# Results for crystals that contain cadmium (effective electron mass, minimum direct gap and volume per atom)

I calculated the effective electron mass, minimum direct gap and volume per atom of 16 crystals that contain cadmium with PBE, using VASP 6.6.1, and the values are collected in the table below.

| crystal | electron mass (mₑ) | minimum direct gap (eV) | volume per atom (Å³) |
|---|---|---|---|
| CdZnS2 (Ima2) | 0.14 | 1.3 | 23.02 |
| Mn2CdO4 (Fddd) | 0.93 | 1.0 | 12.35 |
| Zn2Cd4Te3Se3 (Cm) | 0.06 | 0.5 | 30.71 |
| Mg3CdTe3S (Pmm2) | 0.17 | 1.5 | 31.56 |
| CdRh2O4 (spinel) | 0.53 | 0.8 | 12.55 |
| CdCO3 (R-3c) | 0.56 | 3.6 | 12.07 |
| Mg2ZnCdO4 (R3m) | 0.24 | 1.4 | 10.73 |
| Zn3CdTe2S2 (P-4m2) | 0.09 | 0.8 | 25.96 |
| MgCdPb2O4 (Pm) | 0.60 | 2.1 | 19.67 |
| Zn4CdSe4S (Imm2) | 0.09 | 1.1 | 24.03 |
| Mg2Zn3Cd2Se7 (R3m) | 0.10 | 0.8 | 26.31 |
| ZnCd3S4 (P-43m) | 0.13 | 1.2 | 24.55 |
| Zn4CdTe5 (I-4m2) | 0.07 | 0.9 | 30.81 |
| ZnCd3Te3Se (R3m) | 0.05 | 0.4 | 32.87 |
| Mg3Cd2TeS4 (R3m) | 0.17 | 0.4 | 26.07 |
| CdSiO3 (R32) | 0.25 | 2.0 | 10.57 |

Where the volume per atom is larger, the effective electron mass is mostly smaller. One case that goes against this is Mg3CdTe3S and Zn3CdTe2S2: Mg3CdTe3S has the larger volume per atom of the two (31.56 Å³ against 25.96 Å³), yet its effective electron mass of 0.17 mₑ is larger than the 0.09 mₑ of Zn3CdTe2S2. The spread in volume per atom is set by ZnCd3Te3Se, at 32.87 Å³, and CdSiO3, at 10.57 Å³.